Using the unnamed code at the r2SCAN level, we have calculated the Fermi velocity, c-axis product of resistivity and mean free path, basal-plane Drude plasma energy and volume per atom of 7 crystals that contain molybdenum. The results are collected in the table below.

| crystal | structure | mean Fermi velocity (×10⁵ m/s) | c-axis product of resistivity and mean free path (×10⁻¹⁶ Ω m²) | basal-plane Drude plasma energy (eV) | volume per atom (Å³) |
|---|---|---|---|---|---|
| MoGeC2 | R3m | 3.3 | 72.8 | 3.5 | 12.49 |
| VWMoC | P3m1 | 2.7 | 62.3 | 5.2 | 13.00 |
| Al2PtMo | P4/mmm | 3.1 | 23.4 | 4.8 | 14.59 |
| Pd3Mo | I4/mmm | 4.0 | 21.5 | 5.5 | 14.79 |
| WMoSiGe | P3m1 | 4.3 | 13.9 | 3.2 | 15.30 |
| NbRuMo2 | P4/mmm | 3.9 | 6.5 | 5.7 | 15.64 |
| MoSb | WC type | 5.6 | 14.5 | 4.2 | 19.74 |

MoSb shows the largest volume per atom of the set (19.74 Å³). At the other end lies MoGeC2, with 12.49 Å³. On the whole, the data show an inverse tendency, with a smaller c-axis product of resistivity and mean free path mostly found alongside a larger volume per atom. MoSb and WMoSiGe run counter to this tendency. The volume per atom of MoSb (19.74 Å³) exceeds that of WMoSiGe (15.30 Å³), whereas the c-axis product of resistivity and mean free path of MoSb (14.5 ×10⁻¹⁶ Ω m²) is larger than that of WMoSiGe (13.9 ×10⁻¹⁶ Ω m²).